**Maximum atomic spin moment and volume per atom computed for crystals that contain platinum**

We used VASP 6.6.1 with PBE+U to calculate the maximum atomic spin moment and volume per atom of 17 crystals that contain platinum, and the table summarizes what came out. The mean atomic mass listed in the table is taken from the formula rather than from the calculations. Calculations of this kind leave open whether every crystal here can be made, and some of them exist only on paper.

\begin{tabular}{lrrr}
\hline
crystal & max. spin moment of an atom (μB) & mean atomic mass (u) & volume per atom (Å³) \\
\hline
GdPtGe2 (Immm) & 6.9 & 124 & 20.00 \\
Gd4MgPt (F-43m) & 7.1 & 141 & 28.91 \\
Eu2In16Pt7 (Cmmm) & 6.7 & 140 & 22.97 \\
CsMnPtF5 (Imma) & 4.7 & 60 & 18.27 \\
V2NiPtO6 (Pbam) & 1.8 & 45 & 10.99 \\
Gd2Pt2Ge (Fdd2) & 7.0 & 155 & 21.43 \\
LiNiPtO4 (Pmc2\_1) & 1.7 & 46 & 10.47 \\
GdGaIn5Pt3 (Pmmn) & 6.9 & 139 & 21.70 \\
GdCuPt6O8 (Pm-3) & 6.8 & 95 & 12.51 \\
Gd3Pd2Pt5As4 (C2/m) & 6.9 & 140 & 18.73 \\
Gd2Al3Pt6 (R-3c) & 6.9 & 142 & 18.45 \\
Li3EuNi5Pt3 (R3m) & 6.7 & 88 & 15.35 \\
Cr2NiPtO6 (Cmmm) & 2.9 & 45 & 11.07 \\
Gd3Ga2Pt6 (Im-3m) & 7.0 & 162 & 19.97 \\
GdZnPt (Pnma) & 6.9 & 139 & 20.29 \\
MnPtPbO4 (Pbam) & 4.6 & 74 & 14.36 \\
EuPt2PC (Cmcm) & 6.7 & 117 & 16.99 \\
\hline
\end{tabular}

Of all the crystals listed, Gd4MgPt has the largest volume per atom (28.91 Å³) and LiNiPtO4 the smallest (10.47 Å³). There is a general tendency for the volume per atom to be larger where the maximum atomic spin moment is larger. Gd3Pd2Pt5As4 and Eu2In16Pt7 run against this tendency. Although the maximum atomic spin moment of Gd3Pd2Pt5As4 is larger, 6.9 μB as against 6.7 μB, its volume per atom (18.73 Å³) is smaller than that of Eu2In16Pt7 (22.97 Å³). The comparison of GdCuPt6O8 and CsMnPtF5 does not fit the tendency either, since GdCuPt6O8 has the larger maximum atomic spin moment, 6.8 μB against 4.7 μB, while its volume per atom is smaller, 12.51 Å³ against 18.27 Å³ for CsMnPtF5. GdPtGe2 and GdCuPt6O8 differ little in maximum atomic spin moment, at 6.9 μB and 6.8 μB, but clearly in volume per atom, at 20.00 Å³ and 12.51 Å³. The mean volume per atom is 11.88 Å³ among the 5 crystals that contain oxygen and 20.25 Å³ among those that do not.